# Calculated elastic constant C33, Young's modulus and volume per atom for crystals that contain tantalum

For 10 crystals that contain tantalum, we calculated the elastic constant C33, Young's modulus and volume per atom with MACE-MPA-0 in MACE 0.3.16, and the results are listed in the table.

| crystal | C33 (GPa) | Young's modulus (GPa) | volume per atom (Å³) |
|---|---|---|---|
| TaNbTe8 (P422) | 78 | 63.74 | 29.67 |
| TaNbS8 (P422) | 141 | 89.82 | 19.16 |
| HfTaN (P4/nmm) | 237 | 168.64 | 14.54 |
| TaNbMnMo3 (R3m) | 270 | 179.40 | 15.87 |
| TaS (I4_1md) | 318 | 305.83 | 15.21 |
| Ta3Ir3SiGe2 (P-6) | 323 | 194.16 | 15.36 |
| Zr3TaC4 (P-6m2) | 365 | 183.89 | 14.61 |
| Ta6Co7 (R-3m) | 368 | 207.30 | 13.77 |
| TiTaNb2C4 (P4/mmm) | 666 | 505.07 | 11.05 |
| TaNb2WC4 (P4/mmm) | 689 | 456.91 | 11.12 |

As a rule, the crystals with a higher Young's modulus also have a higher elastic constant C33, though the rule is not strict. A counterexample is TaS, which has a higher Young's modulus than Zr3TaC4 (305.83 GPa against 183.89 GPa) and still an elastic constant C33 that is lower (318 GPa against 365 GPa). Of all the crystals listed, TaNb2WC4 has the highest elastic constant C33 (689 GPa) and TaNbTe8 the lowest (78 GPa). Averaged over the 3 crystals that contain carbon, the elastic constant C33 is 573 GPa, compared with 248 GPa for the remaining ones.